# The volume per atom and longitudinal speed of sound of crystals of three elements

Listed below are 11 crystals of three elements together with their volume per atom and longitudinal speed of sound, as calculated with PET-OMAD-S using UPET.

| crystal | volume per atom (Å³) | longitudinal speed of sound (km/s) |
|---|---|---|
| Cd2TeS (P3m1) | 29.3 | 3.4 |
| Cu2BiSb (P-6m2) | 19.8 | 3.6 |
| SrMoS4 (I4_1/a) | 24.8 | 3.9 |
| ZrSnS4 (Imma) | 22.9 | 4.4 |
| AlRu2Ge (P4/mmm) | 13.2 | 6.0 |
| Al2AsP (P2_1/m) | 22.4 | 6.1 |
| ZrSO (P2_13) | 15.2 | 6.4 |
| Sc4AsP3 (Pm-3m) | 18.5 | 6.4 |
| TaNbC2 (C2) | 11.0 | 6.5 |
| HfSi3C4 (Amm2) | 11.7 | 7.4 |
| Al2GaN3 (P-3m1) | 8.7 | 9.7 |

The highest longitudinal speed of sound in the table belongs to Al2GaN3 (9.7 km/s), the lowest to Cd2TeS (3.4 km/s). The table shows a tendency for the volume per atom to be smaller in crystals whose longitudinal speed of sound is higher. The comparison of ZrSnS4 with Cu2BiSb departs from the trend: the longitudinal speed of sound is 4.4 km/s for ZrSnS4 and 3.6 km/s for Cu2BiSb, but the volume per atom is 22.9 Å³ and 19.8 Å³, so ZrSnS4 has the larger value. Of the crystals in the table, 3 contain aluminium. Their mean longitudinal speed of sound is 7.3 km/s, against 5.2 km/s for the others.